I calculated the volume per atom and density of 11 crystals of space group Pmma with PBE, running the unnamed code, and set out the values in the table below. Note that only the mean atomic mass is not calculated here: it is determined by the formula.

| crystal | volume per atom (Å³) | density (g/cm³) | mean atomic mass (u) |
|---|---|---|---|
| Bi | 35.04 | 9.90 | 209 |
| ZrTa2N4 | 12.22 | 9.88 | 73 |
| OsBr | 25.11 | 8.93 | 135 |
| BiH | 22.43 | 7.77 | 105 |
| CoSi | 10.74 | 6.73 | 44 |
| CdSe | 31.32 | 5.07 | 96 |
| Ge4S | 24.73 | 4.33 | 65 |
| Ti3Al | 16.82 | 4.21 | 43 |
| Si | 22.45 | 2.08 | 28 |
| B | 8.97 | 2.00 | 11 |
| BeH2 | 11.14 | 0.55 | 4 |

The density ranges from 0.55 g/cm³ for BeH2 to 9.90 g/cm³ for Bi. On the whole, crystals with a higher mean atomic mass also have a higher density, although the rule is not without exceptions. Consider BiH and ZrTa2N4. The mean atomic mass is 105 u for BiH and 73 u for ZrTa2N4, so BiH has the higher mean atomic mass. Its density, however, is lower: 7.77 g/cm³, as against 9.88 g/cm³. I attribute the lower density of BiH to the room its atoms take up alone: 22.43 Å³ per atom, against 12.22 Å³ in ZrTa2N4. This outweighs the greater mean atomic mass of BiH.

As is typical of PBE, the calculated volumes are usually a little too large, and the densities correspondingly a little too low.